Collected below are 7 crystals that contain tantalum and their phonon-limited resistivity at 300 K, volume per atom and electron–phonon coupling constant, each value the result of an r2SCAN calculation in the unnamed plane-wave code.

\begin{tabular}{lrrrr}
\hline
crystal & structure & resistivity from phonons at 300 K (μΩ cm) & volume per atom (Å³) & electron–phonon coupling λ \\
\hline
TaMoN2 & P-6 & 77.9 & 11.118 & 0.873 \\
TaAl3Ru2 & P4mm & 51.6 & 14.389 & 0.422 \\
TiTaNbN3 & Amm2 & 41.7 & 10.469 & 0.383 \\
HfTaV2Ge2 & P4mm & 25.3 & 15.732 & 0.268 \\
TaNb2MoC2 & P3m1 & 22.3 & 13.604 & 0.355 \\
TaZn2 & cubic Laves & 18.9 & 14.534 & 0.269 \\
Ti2TaC2N & P-3m1 & 17.9 & 10.268 & 0.591 \\
\hline
\end{tabular}

Where the volume per atom is larger, the electron–phonon coupling constant is mostly smaller. TaMoN2 and TiTaNbN3 go against this tendency. TaMoN2 has the larger volume per atom (11.118 Å³ against 10.469 Å³), yet its electron–phonon coupling constant is larger than that of TiTaNbN3: 0.873 compared with 0.383. HfTaV2Ge2 tops the list for volume per atom with 15.732 Å³, while Ti2TaC2N comes last with 10.268 Å³.